## Results for crystals that contain tellurium: formation energy, density and mean nearest-neighbour distance

This table contains formation energy, density and mean nearest-neighbour distance of 12 crystals that contain tellurium. The values come from PBEsol calculations run in the unnamed code.

| crystal | structure | formation energy (eV/atom) | density (g/cm³) | mean nearest-neighbour distance (Å) |
|---|---|---|---|---|
| Hg2TeS | R-3m | -0.0427 | 9.85 | 2.823 |
| ZnHg5Te6 | I222 | -0.1107 | 8.58 | 2.727 |
| Hg5Te2Se3 | R3m | -0.1701 | 7.99 | 2.684 |
| Tl2HgSiTe4 | I-42m | -0.1791 | 7.87 | 2.809 |
| MgHg5Te3Se3 | P3m1 | -0.3026 | 7.29 | 2.692 |
| Sn2Pb2TeSe2S | P4/mmm | -0.4282 | 7.19 | 2.965 |
| CdNiTeSe | R3m | -0.2102 | 6.29 | 2.408 |
| Zn2AlAuTe4 | I-42m | -0.3163 | 6.26 | 2.641 |
| GaInTeSe | Ima2 | -0.3574 | 6.10 | 2.689 |
| WMo2TeO12 | P4 | -1.7208 | 5.46 | 1.852 |
| In2TeS2 | Cc | -0.4325 | 4.87 | 2.511 |
| NaLiTeSe | P3m1 | -0.7046 | 3.92 | 2.810 |

The data show a tendency for density to increase with formation energy: entries with a higher formation energy mostly have a higher density. Compared with Sn2Pb2TeSe2S, Zn2AlAuTe4 has a higher formation energy (-0.3163 eV/atom against -0.4282 eV/atom) but a lower density (6.26 g/cm³ against 7.19 g/cm³), contrary to the tendency.